**Results for crystals of space group Imm2 that contain phosphorus: minimum direct gap, minimum optical phonon frequency and lattice parameter a**

The table below lists the minimum direct gap, minimum optical phonon frequency and lattice parameter a of 12 crystals of space group Imm2 that contain phosphorus, as they were calculated with PBEsol in the unnamed plane-wave code.

| crystal | minimum direct gap (eV) | min. optical phonon at Γ (cm⁻¹) | a (Å) |
|---|---|---|---|
| Ga2BP3 | 1.027 | 103 | 3.59 |
| Ga3AsP2 | 1.288 | 84 | 3.90 |
| Ga3As2P | 0.833 | 76 | 3.95 |
| Ga5As2P3 | 1.130 | 69 | 3.91 |
| AlIn2P3 | 1.291 | 67 | 4.06 |
| AlGa2SbP2 | 0.693 | 65 | 4.01 |
| Ga2InAsP2 | 0.675 | 65 | 3.98 |
| Al2Ga2InP5 | 1.322 | 63 | 3.91 |
| Ga3SbAsP | 0.256 | 57 | 4.06 |
| In3AsP2 | 0.218 | 56 | 4.21 |
| AlIn2SbP2 | 0.302 | 49 | 4.19 |
| GaIn4As2P3 | 0.184 | 44 | 4.14 |

As a tendency, the minimum direct gap decreased across the table as the lattice parameter a increased. This did not hold for AlIn2P3 and Ga3As2P. The lattice parameter a of AlIn2P3 was larger (4.06 Å against 3.95 Å), while its minimum direct gap was larger (1.291 eV against 0.833 eV). The tendency was likewise broken by Al2Ga2InP5 when set beside Ga2BP3. Its lattice parameter a was larger, 3.91 Å as opposed to 3.59 Å for Ga2BP3, while its minimum direct gap was larger, 1.322 eV as opposed to 1.027 eV. The values of the minimum direct gap spanned the range between GaIn4As2P3, with 0.184 eV, and Al2Ga2InP5, with 1.322 eV.